Calculated values of substitution energy, maximum gap near the Fermi level and maximum atomic spin moment are tabulated for 16 point defects in crystals that contain nitrogen. The method is PBE and the program VASP.

```
crystal     crystal structure                                                                defect  substitution energy (eV)  max. gap near the Fermi level (eV)  max. spin moment of an atom (μB)
Al3Ga2InN6                 P1                                            Fe-doped, cell of 36 atoms                     3.773                               1.060                              3.75
Zr3Ge3N8                   R3                                             C-doped, cell of 28 atoms                     1.829                               0.694                              0.40
NaNO3                    R-3c                                            Hg-doped, cell of 40 atoms                     4.223                               1.483                              0.39
B4PN3                      Cm                                             O-doped, cell of 32 atoms                     0.221                               0.291                              0.33
Ge2SiN4                 I-42d                                             O-doped, cell of 28 atoms                    −0.669                               1.144                              0.29
AlN                  wurtzite  Pb-doped, −1.5% biaxial strain in the (0001) plane, cell of 36 atoms                     7.113                               2.079                              0.20
Y3In2N5                  R-3m                                            Pb-doped, cell of 30 atoms                     2.016                               0.617                              0.18
V3Sb3N8                    R3                                            Ge-doped, cell of 28 atoms                     1.753                               1.015                              0.18
Na3BN2                 P2_1/c                                            Si-doped, cell of 24 atoms                     2.286                               0.682                              0.14
Si5GeN8                   I-4                                            Bi-doped, cell of 56 atoms                     6.359                               1.861                              0.14
GaAlN2                   C222   Pb-doped, −0.5% biaxial strain in the (110) plane, cell of 32 atoms                     6.339                               1.501                              0.13
Al3InN4                 P-43m                                            Zn-doped, cell of 32 atoms                     1.047                               2.344                              0.11
Mg4Si3SnN8                 C2                                            Ga-doped, cell of 32 atoms                     3.599                               2.492                              0.10
Mg2SiSnN4                 I-4                                            Ga-doped, cell of 32 atoms                     0.606                               2.097                              0.07
Ge3N4                   Fd-3m                                            Al-doped, cell of 28 atoms                    −1.084                               1.905                              0.07
Si2GeN4                 I-42d                                             B-doped, cell of 28 atoms                     0.284                               2.987                              0.06
```

The maximum atomic spin moment ranges from 0.06 μB for B-doped Si2GeN4 to 3.75 μB for Fe-doped Al3Ga2InN6. On the whole, the maximum gap near the Fermi level is smaller where the maximum atomic spin moment is larger. Hg-doped NaNO3 and Si-doped Na3BN2 go against this: Hg-doped NaNO3 has the larger maximum atomic spin moment (0.39 μB against 0.14 μB), yet its maximum gap near the Fermi level is larger (1.483 eV against 0.682 eV). The tendency also fails for Fe-doped Al3Ga2InN6 and Pb-doped Y3In2N5. Although Fe-doped Al3Ga2InN6 has the larger maximum atomic spin moment of the two (3.75 μB, against 0.18 μB for Pb-doped Y3In2N5), its maximum gap near the Fermi level is larger: 1.060 eV as opposed to 0.617 eV.

Defect energies here are for neutral defects, with atoms exchanged with the pure elements.